### A table of mean nearest-neighbour distance, electron affinity, minimum direct gap and ionisation energy for films with (11-20) faces

We calculated the mean nearest-neighbour distance, electron affinity, minimum direct gap and ionisation energy for 7 films with (11-20) faces and collected the results in the table below. The method was r2SCAN, and the program was the unnamed code.

| crystal | crystal structure | film | mean nearest-neighbour distance (Å) | electron affinity (eV) | minimum direct gap (eV) | ionisation energy (eV) |
|---|---|---|---|---|---|---|
| BaRu2O6(11-20) | P-31m | 5.3 Å | 1.90 | 4.7 | 0.4 | 5.2 |
| Sb(11-20) | R-3m | 6.6 Å | 2.77 | 4.4 | 0.6 | 4.8 |
| Ga2In3As3P2(11-20) | R3m | 6.2 Å | 2.47 | 4.6 | 1.0 | 5.3 |
| AlGaPN(11-20) | R3m | 6.9 Å | 1.92 | 4.0 | 1.1 | 5.0 |
| CdCN2(11-20) | R-3m | 8.8 Å | 1.49 | 2.6 | 2.5 | 5.1 |
| BaSr2PbO4(11-20) | – | 8 Å, Pb at the surface | 2.31 | 1.0 | 3.4 | 4.1 |
| La2MgHfO6(11-20) | R-3 | 5.7 Å | 2.06 | 1.7 | 4.2 | 5.7 |

Looking down the minimum direct gap column, we found the largest value for La2MgHfO6(11-20) (4.2 eV) and the smallest for BaRu2O6(11-20) (0.4 eV). As a rule, a larger minimum direct gap went along with a smaller electron affinity in this table. The rule was a tendency, and it had exceptions.

The trend did not hold for every pair. Ga2In3As3P2(11-20) had the larger minimum direct gap (1.0 eV against 0.6 eV), yet its electron affinity (4.6 eV) was larger than that of Sb(11-20) (4.4 eV). We split the table into two groups. The 3 crystals that contain oxygen had a mean minimum direct gap of 2.7 eV, and the rest had a mean of 1.3 eV.